Table of substitution energy, change in volume per atom and density of states near the Fermi level for gallium-doped crystals that contain nickel

Listed are 8 gallium-doped crystals that contain nickel and their substitution energy, change in volume per atom and density of states near the Fermi level. The calculations used r2SCAN and were carried out in VASP.

```
crystal   crystal structure                      defect  substitution energy (eV)  change in volume (%)  DOS within 0.4 eV of the Fermi level (states/eV per atom)
ZrNi4Sn               F-43m  Ga-doped, cell of 24 atoms                    -0.323                 -1.41                                                      0.826
Al3Ni                  Pmmm  Ga-doped, cell of 32 atoms                     0.133                  0.04                                                      0.355
AlNi              CsCl type  Ga-doped, cell of 32 atoms                     0.633                  0.13                                                      0.436
Co2NiSi6              P-3m1  Ga-doped, cell of 36 atoms                     0.696                  0.76                                                      0.269
Ni2MoSi3                R3m  Ga-doped, cell of 24 atoms                    -0.067                  0.86                                                      0.451
Co3NiSi8              Pm-3m  Ga-doped, cell of 24 atoms                     0.609                  1.07                                                      0.303
MnAl2Ni3             P4/mmm  Ga-doped, cell of 24 atoms                     1.874                  2.45                                                      0.465
Co2NiS4              spinel  Ga-doped, cell of 28 atoms                    -0.387                  2.68                                                      0.500
```

The substitution energy and the change in volume per atom show no clear relation in this table. Among these crystals, Ga-doped Co2NiS4 has the largest change in volume per atom (2.68 %) and Ga-doped ZrNi4Sn the smallest change in volume per atom (-1.41 %). Defect energies are for neutral defects, with atoms exchanged with the pure elements.